For 16 crystals that contain silicon, we collect here the shear modulus and mean nearest-neighbour distance as obtained from PET-MAD-S 1.6 calculations carried out in UPET 0.3.1.

```
crystal            shear modulus (GPa)  mean nearest-neighbour distance (Å)
ZrSi3Ge2N8 (Pm)                  32.04                                 1.78
HfSi2Ge2C (P3m1)                 37.39                                 2.19
Si8Ge7C (C2)                     58.65                                 2.24
CdCu2SiSe4 (Aem2)                19.21                                 2.36
Si6GeSn (Cm)                     46.79                                 2.39
TiV2MoSi8 (Pmm2)                 78.34                                 2.46
Si4Ge4SnPb3 (P1)                 24.58                                 2.50
Zr2TiPdSi4 (Pm)                  54.07                                 2.51
WMoSiGe (P3m1)                  139.14                                 2.51
Hf3Rh3Si2Ge (P-6)                88.97                                 2.57
W3Si5Ge (Imm2)                  167.36                                 2.59
CdSiSb2 (P3m1)                   14.14                                 2.63
SrCuAgSi (R3m)                   29.78                                 2.69
MgHfSi (P6_3/mmc)                63.23                                 2.72
Mg8SiGe3 (Pm-3m)                 46.80                                 2.75
Ba2MgInSiGe (Cm)                 28.63                                 2.97
```

Among these crystals, Ba2MgInSiGe has the largest mean nearest-neighbour distance, at 2.97 Å, while ZrSi3Ge2N8 has the smallest, at 1.78 Å. There is no evident connection here between the shear modulus and the mean nearest-neighbour distance.